Calculated values only: densities of states near the Fermi level of 10 crystals of three elements, obtained with the unnamed plane-wave code at the r2SCAN+SOC level. All calculations start from structures relaxed with PBE. The column for mean atomic mass is taken from the formula of each crystal.

| crystal | structure | mean atomic mass (u) | DOS within 0.2 eV of the Fermi level (states/eV per atom) |
|---|---|---|---|
| Nb2CuPt | P4/mmm | 111 | 1.01 |
| Zr2CuPt | P4/mmm | 110 | 0.86 |
| ZnAu2Sb2 | I4/mmm | 141 | 0.50 |
| RbYAg8 | C2/m | 104 | 0.30 |
| Pt3Te4Se2 | Cm | 139 | 0.30 |
| ZrTi3Si4 | Pm | 43 | 0.28 |
| ScNbSi2 | Pmc2_1 | 49 | 0.24 |
| WSi3C4 | P3m1 | 40 | 0.21 |
| SiGeC | Cm | 38 | 0.14 |
| SiGe2Pb | Pmn2_1 | 95 | 0.09 |

Crystals with a higher mean atomic mass mostly have a higher density of states near the Fermi level as well, though not in every case. ZnAu2Sb2 and Nb2CuPt go against this: ZnAu2Sb2 has the higher mean atomic mass (141 u against 111 u), yet its density of states near the Fermi level is lower, 0.50 states/eV per atom against 1.01 states/eV per atom. Here too the tendency breaks down. With 139 u, Pt3Te4Se2 has a higher mean atomic mass than Zr2CuPt (110 u). Its density of states near the Fermi level of 0.30 states/eV per atom is nonetheless lower than the 0.86 states/eV per atom found for Zr2CuPt.